Mean nearest-neighbour distance and density of crystals of space group F-43m that contain oxygen: Calculated Values

Calculated with PET-MAD-S 1.6 in UPET, the mean nearest-neighbour distance and density of 16 crystals of space group F-43m that contain oxygen are collected in the table below. No calculation enters the mean atomic mass, which the formula alone fixes.

\begin{tabular}{lrrr}
\hline
crystal & mean nearest-neighbour distance (Å) & mean atomic mass (u) & density (g/cm³) \\
\hline
BaCaZrHfO6 & 2.2397 & 54 & 6.340 \\
SrCaZrHfO6 & 2.2221 & 49 & 5.898 \\
SrCaZrSnO6 & 2.2026 & 43 & 5.286 \\
SrCaZrNbO6 & 2.1871 & 41 & 5.007 \\
KLaHfNbO6 & 2.1838 & 55 & 6.755 \\
BaSrTiSnO6 & 2.1516 & 49 & 6.198 \\
LiLaHfTiO6 & 2.1162 & 47 & 6.219 \\
K2InBO4 & 1.9933 & 33 & 3.520 \\
K2ScBO4 & 1.9750 & 25 & 2.727 \\
K2GaBO4 & 1.9249 & 28 & 3.453 \\
Zn4TeO7 & 1.9230 & 42 & 5.281 \\
HfTiO4 & 1.8261 & 48 & 2.987 \\
ZrSiO4 & 1.6721 & 31 & 2.189 \\
HfSiO4 & 1.6681 & 45 & 3.271 \\
TiSiO4 & 1.6467 & 23 & 1.898 \\
SiGeO4 & 1.6211 & 27 & 2.440 \\
\hline
\end{tabular}

The density and the mean nearest-neighbour distance mostly rise together across the table. Compare KLaHfNbO6 with SrCaZrHfO6: the density is 6.755 g/cm³ against 5.898 g/cm³, while the mean nearest-neighbour distance is 2.1838 Å against 2.2221 Å, so KLaHfNbO6 has the smaller mean nearest-neighbour distance despite the higher density. Another case runs against the trend. LiLaHfTiO6 has a higher density than SrCaZrSnO6, 6.219 g/cm³ against 5.286 g/cm³, but its mean nearest-neighbour distance of 2.1162 Å is smaller than the 2.2026 Å of SrCaZrSnO6. Down the group, the mean nearest-neighbour distance goes up and down: TiSiO4 1.6467 Å, ZrSiO4 1.6721 Å, HfSiO4 1.6681 Å. The largest mean nearest-neighbour distance in the table belongs to BaCaZrHfO6, at 2.2397 Å, and the smallest to SiGeO4, at 1.6211 Å.